## Crystals that contain tin: density and volume per atom

For this exercise I calculated the density and volume per atom of 14 crystals that contain tin with PBE+D3(BJ), running VASP 6.6.1, and collected the results in the table below. Only the mean atomic mass is not a calculated result here. The formula determines it.

```
crystal,structure,mean atomic mass (u),density (g/cm³),volume per atom (Å³)
SnO2,fluorite,50.2,7.47,11.2
SnO2,R-3m,50.2,6.47,12.9
SnO,P4/nmm,67.4,6.41,17.4
Nb3Sn,Pm-3n,99.4,9.10,18.1
SnS,Cmcm,75.4,5.36,23.4
SnS,rock salt,75.4,5.24,23.9
Sn5Se6S4,P1,79.7,5.42,24.4
SnSe2,CdI2 type,92.2,5.99,25.6
SnSe2,C2/c,92.2,5.97,25.6
Sn4Se3S,P2_1,93.0,5.93,26.0
SnTe3,Fm-3m,125.4,7.98,26.1
SnTe,P4/mmm,123.2,7.30,28.0
BaSn5,P6/mmm,121.8,6.87,29.5
Cs2SnI6,Fm-3m,127.3,4.82,43.8
```

No crystal in the table has a volume per atom above that of Cs2SnI6 (43.8 Å³) or below that of SnO2 (fluorite) (11.2 Å³). Crystals with a larger volume per atom mostly have a higher mean atomic mass as well. Compare Sn5Se6S4 with Nb3Sn: with volume per atom values of 24.4 Å³ and 18.1 Å³, the volume per atom of Sn5Se6S4 is larger. Its mean atomic mass, however, is lower, at 79.7 u against 99.4 u. The same happens with BaSn5 and SnTe3. Although the volume per atom of BaSn5 is larger than that of SnTe3 (29.5 Å³ and 26.1 Å³), the mean atomic mass of BaSn5 is lower: 121.8 u compared with 125.4 u. Averaged over the 3 crystals that contain oxygen, the volume per atom is 13.8 Å³, against 26.8 Å³ for the rest. Compare SnSe2 (CdI2 type) and SnTe3: almost equal in volume per atom, at 25.6 Å³ and 26.1 Å³, yet far apart in mean atomic mass, at 92.2 u and 125.4 u.